## Crystals that contain copper compared by minimum direct gaps

This entry covers 9 crystals that contain copper. Their minimum direct gaps come from PBE0 calculations run in PySCF. The crystal structures were relaxed with PBE before these calculations. The mean atomic mass in the table is not a calculated result. It follows directly from the formula.

```
crystal	structure	minimum direct gap (eV)	mean atomic mass (u)
CuAgHgI4	P222	1.680	126
CuAu2TeS3I	Cm	1.911	101
BaCu2PI	I4mm	2.068	84
CuAg2TeS3I	Cm	2.150	79
CuCl	wurtzite	2.330	49
CuBiO2	P3m1	2.933	76
Li2CuTeS3I	Cm	2.976	54
LiCuCl2	P3m1	3.351	35
AlGaCu2O4	P-3m1	4.598	36
```

The largest minimum direct gap belongs to AlGaCu2O4, and the smallest to CuAgHgI4. In general, where the mean atomic mass is higher, the minimum direct gap is smaller, with some exceptions. CuBiO2 and CuCl go against this: CuBiO2 has a mean atomic mass of 76 u and CuCl one of 49 u, but the minimum direct gap is 2.933 eV for CuBiO2 and 2.330 eV for CuCl, so that of CuBiO2 is larger. The 5 crystals that contain iodine have a mean minimum direct gap of 2.157 eV, the others one of 3.303 eV.